## Calculated effective electron mass, minimum direct gap and effective hole mass of crystals that contain tellurium

Calculated values of effective electron mass, minimum direct gap and effective hole mass for 6 crystals that contain tellurium follow. Method: TASK. Program: VASP. The crystal structures were relaxed beforehand with HSE06.

| crystal | structure | electron mass (mₑ) | minimum direct gap (eV) | hole mass (mₑ) |
|---|---|---|---|---|
| VAg3Te4 | P-43m | 3.727 | 0.856 | 0.519 |
| In2Ag2TeSe3 | C2 | 0.117 | 1.025 | 0.294 |
| Li3VTe4 | P-43m | 2.151 | 1.641 | 1.227 |
| Al2CuAsTe2 | I-4m2 | 0.313 | 1.675 | 0.412 |
| Na3VTe4 | P-43m | 3.515 | 1.725 | 3.079 |
| PbTe | rock salt | 0.175 | 1.728 | 0.142 |

The effective hole mass is largest for Na3VTe4 and smallest for PbTe, at 3.079 mₑ and 0.142 mₑ. Crystals with a larger effective electron mass mostly have a larger effective hole mass. The tendency fails for VAg3Te4 compared with Li3VTe4: effective electron mass 3.727 mₑ against 2.151 mₑ, yet effective hole mass 0.519 mₑ against 1.227 mₑ, so its effective hole mass is smaller despite its larger effective electron mass.